We calculated the density, mean nearest-neighbour distance and minimum direct gap of 8 crystals of two elements with LDA, using VASP, and collected the results in the table. Mean atomic masses were taken from the formulas, not from the calculations. LDA usually gives volumes slightly smaller than measured ones, so its densities come out slightly too high.

\begin{tabular}{lrrrrr}
\hline
crystal & structure & density (g/cm³) & mean nearest-neighbour distance (Å) & minimum direct gap (eV) & mean atomic mass (u) \\
\hline
WSe2 & P6\_3/mmc & 9.7 & 2.5142 & 1.6 & 113.9 \\
HfS2 & P4\_2/nmc & 7.0 & 2.4959 & 0.5 & 80.9 \\
BaO & NiAs type & 6.6 & 2.6830 & 2.4 & 76.7 \\
PbS & zinc blende & 5.8 & 2.8068 & 1.0 & 119.6 \\
In2Se3 & P6\_1 & 5.6 & 2.5705 & 0.9 & 93.3 \\
SrO & rock salt & 5.3 & 2.5395 & 3.1 & 51.8 \\
MoO3 & Pna2\_1 & 4.6 & 1.7712 & 1.6 & 36.0 \\
BP & P-6m2 & 2.2 & 1.8386 & 0.7 & 20.9 \\
\hline
\end{tabular}

Compare the mean nearest-neighbour distance and mean atomic mass columns: a larger mean nearest-neighbour distance tends to go with a higher mean atomic mass. Not every pair follows this. For BaO and WSe2 the mean nearest-neighbour distance is 2.6830 Å and 2.5142 Å, and the mean atomic mass is 76.7 u and 113.9 u, so BaO has the larger mean nearest-neighbour distance but the lower mean atomic mass. The mean nearest-neighbour distance ranges from 1.7712 Å for MoO3 up to 2.8068 Å for PbS.